Below are 13 crystals of space group Pmmm that contain palladium with their longitudinal speed of sound, lattice parameter a, Debye temperature and Poisson's ratio, each calculated in SevenNet 0.13.0 using SevenNet-l3i5.

| crystal | longitudinal speed of sound (km/s) | a (Å) | elastic Debye temperature (K) | Poisson's ratio |
|---|---|---|---|---|
| FeCoPd2 | 5.5 | 2.66 | 412.4 | 0.2948 |
| MnCoNiPd | 5.0 | 3.67 | 379.8 | 0.2978 |
| MnFeCo2Ni2Pd2 | 5.2 | 3.66 | 392.8 | 0.3125 |
| MnFe2Pd5Pt4 | 4.6 | 3.88 | 321.3 | 0.3156 |
| MnFeNiPd | 4.5 | 3.75 | 323.2 | 0.3274 |
| Fe3Ni7PdPt | 5.6 | 3.66 | 412.6 | 0.3285 |
| Mn3Ni7PdPt | 5.2 | 3.72 | 379.6 | 0.3324 |
| FeNiPdPt | 4.5 | 3.71 | 305.4 | 0.3432 |
| Ni7PdPtRu3 | 5.4 | 3.72 | 374.2 | 0.3532 |
| FeCoAuPd | 4.6 | 3.68 | 294.3 | 0.3659 |
| Fe6Co5Pd | 5.7 | 2.77 | 375.9 | 0.3739 |
| Pd2Pt2GeSn | 3.6 | 3.83 | 180.9 | 0.4067 |
| NiPd2Pt2Ge | 3.9 | 4.14 | 180.0 | 0.4322 |

At the top in lattice parameter a stands NiPd2Pt2Ge with 4.14 Å, at the bottom FeCoPd2 with 2.66 Å. A larger lattice parameter a mostly comes with a lower longitudinal speed of sound. Exceptions exist, among them Ni7PdPtRu3 and MnCoNiPd. The lattice parameter a of Ni7PdPtRu3 is larger (3.72 Å versus 3.67 Å), while its longitudinal speed of sound is higher (5.4 km/s versus 5.0 km/s). With almost equal lattice parameters a (3.71 Å and 3.72 Å), FeNiPdPt and Ni7PdPtRu3 still differ clearly in longitudinal speed of sound: 4.5 km/s against 5.4 km/s. Averaged over the 5 crystals that contain cobalt, the lattice parameter a is 3.29 Å. The others average 3.80 Å.